For 12 tellurium vacancies, we calculated outward shift of the neighbours, maximum shift of a host atom and gap between filled and empty levels with PBE, using VASP. The results are given in the following table.

```
crystal      crystal structure                                                                  defect  mean outward shift of neighbours (Å)  max. shift of a host atom (Å)  gap between filled and empty levels (eV)
Te                      P3_121                                            Te vacancy, cell of 26 atoms                                  −0.1                           0.20                                       0.0
MgTe                 rock salt                                            Te vacancy, cell of 53 atoms                                   0.2                           0.16                                       0.0
HgZnTe2                   P3m1                              Te vacancy (site 3 of 6), cell of 35 atoms                                  −0.4                           0.76                                       0.2
Cd8Te6SeS                 Pmm2                              Te vacancy (site 1 of 3), cell of 31 atoms                                  −0.1                           1.11                                       0.7
ZnTe                      Imm2     Te vacancy, −3% biaxial strain in the (110) plane, cell of 31 atoms                                  −0.1                           0.88                                       1.5
Cd2TeSe                   P3m1  Te vacancy, +1.5% biaxial strain in the (0001) plane, cell of 35 atoms                                  −0.3                           0.78                                       0.6
Mg3Cd3Te5Se               P3m1                              Te vacancy (site 1 of 5), cell of 35 atoms                                  −0.4                           1.13                                       0.9
Zn4TeSe3                 P-43m                                            Te vacancy, cell of 31 atoms                                  −0.2                           0.87                                       1.3
Cd3TeSeS                  P3m1                              Te vacancy (site 2 of 2), cell of 35 atoms                                  −0.4                           0.68                                       0.2
ZnCdHgTe3                 P3m1                    Te vacancy (next to 1 Cd and 3 Hg), cell of 23 atoms                                  −0.3                           2.69                                       0.8
K2Te              antifluorite                                            Te vacancy, cell of 23 atoms                                   0.0                           0.04                                       0.6
SrTe                 rock salt                                            Te vacancy, cell of 31 atoms                                   0.0                           0.05                                       0.2
```

The 4 crystals that contain zinc have a mean gap between filled and empty levels of 1.0 eV, the others one of 0.4 eV. There is a general tendency for the maximum shift of a host atom to be larger in crystals whose gap between filled and empty levels is larger. An exception is found in the Te vacancy in ZnTe and the Te vacancy in ZnCdHgTe3. The gap between filled and empty levels is 1.5 eV for the Te vacancy in ZnTe and 0.8 eV for the Te vacancy in ZnCdHgTe3, so the Te vacancy in ZnTe has the larger gap between filled and empty levels, while its maximum shift of a host atom, 0.88 Å, is smaller than that of the Te vacancy in ZnCdHgTe3, 2.69 Å.